Elastic constant C11 and bulk modulus of crystals of two elements

Here are 20 crystals of two elements with their elastic constant C11 and bulk modulus. Every value comes from a PET-OMAD-S calculation in UPET.

| crystal | C11 (GPa) | bulk modulus (GPa) |
|---|---|---|
| ZrC (rock salt) | 493.01 | 230 |
| NbW4 (R-3m) | 402.54 | 265 |
| Ru3Si2 (P-3m1) | 336.96 | 218 |
| LuN (rock salt) | 332.63 | 154 |
| TiRe (CsCl type) | 326.35 | 221 |
| FeSe2 (Pa-3) | 315.09 | 137 |
| AgMo (P4/nmm) | 237.91 | 164 |
| CuAg (R-3m) | 200.63 | 132 |
| Ag4Au (R-3m) | 184.06 | 123 |
| Zr5Hf (P6/mmm) | 163.45 | 89 |
| ScAl3 (Cu3Au type) | 158.52 | 83 |
| RhSn2 (fluorite) | 150.88 | 101 |
| CaCu5 (P6/mmm) | 144.09 | 98 |
| MgCu2 (cubic Laves) | 138.91 | 95 |
| Ta2S5 (I4/mmm) | 125.48 | 62 |
| CdTe (rock salt) | 103.61 | 49 |
| SrSi2 (P6/mmm) | 78.42 | 51 |
| CaSi2 (P4_132) | 71.82 | 65 |
| GaBi (wurtzite) | 63.27 | 39 |
| CsBi (P4/mmm) | 50.80 | 22 |

The bulk modulus spans from CsBi, at 22 GPa, to NbW4, at 265 GPa. On the whole, the crystals with a higher bulk modulus are also the ones with a higher elastic constant C11. The trend fails for RhSn2 and Zr5Hf. RhSn2 leads in bulk modulus, 101 GPa to 89 GPa, and yet its elastic constant C11 of 150.88 GPa is lower than the 163.45 GPa of Zr5Hf. Compare CaCu5 with ScAl3 as well. The bulk modulus is higher for CaCu5, 98 GPa against 83 GPa, yet the elastic constant C11 of CaCu5 is lower: 144.09 GPa against 158.52 GPa for ScAl3.